**Calculated values: density and volume per atom of crystals of space group Pm-3m**

Calculations with LDA in VASP 6.6.1 supplied the density and volume per atom of the 17 crystals of space group Pm-3m shown in the table. The mean atomic mass is not a calculated result but follows directly from the chemical formula.

```
crystal   density (g/cm³)  mean atomic mass (u)  volume per atom (Å³)
S                    3.28                  32.1                  16.2
ScIn3N4              7.72                  55.7                  12.0
Pb4TeSe3             8.56                 149.2                  28.9
LaBi3Se4             8.07                 135.2                  27.8
ZrIn3N4              8.20                  61.5                  12.4
MgZn3O4              6.33                  35.6                   9.3
MgZn3S4              4.59                  43.6                  15.8
CdHg3Te4             9.62                 153.1                  26.4
GaHg3N              11.33                 137.1                  20.1
Mn3NiN               8.27                  47.5                   9.5
Bi                  10.62                 209.0                  32.7
MgZn3Se4             6.08                  67.0                  18.3
Pb4TeS3              8.08                 131.6                  27.1
Pb4Te3Se             8.51                 161.3                  31.5
Sb                   7.14                 121.8                  28.3
RbAg3Cl4             5.16                  68.9                  22.1
Y4SeS3               5.35                  66.3                  20.6
```

The density ranges from 3.28 g/cm³ for S to 11.33 g/cm³ for GaHg3N. In most pairs of crystals, the one whose mean atomic mass is higher also has the higher density. Sb has a higher mean atomic mass than Mn3NiN (121.8 u against 47.5 u), yet its density is lower, at 7.14 g/cm³ against 8.27 g/cm³. Although its atoms are heavier, Sb is the less dense of the two because they take up more room, with a volume per atom of 28.3 Å³ against 9.5 Å³ for Mn3NiN. Moving down the group in the series MgZn3O4 6.33 g/cm³, MgZn3S4 4.59 g/cm³, MgZn3Se4 6.08 g/cm³ alters the density without a consistent rise or fall. The mean atomic mass hardly distinguishes LaBi3Se4 from GaHg3N, at 135.2 u and 137.1 u, whereas the density differs clearly: 8.07 g/cm³ against 11.33 g/cm³. Of the entries, 4 contain sulfur. Their density averages 5.33 g/cm³, against 8.12 g/cm³ for the others.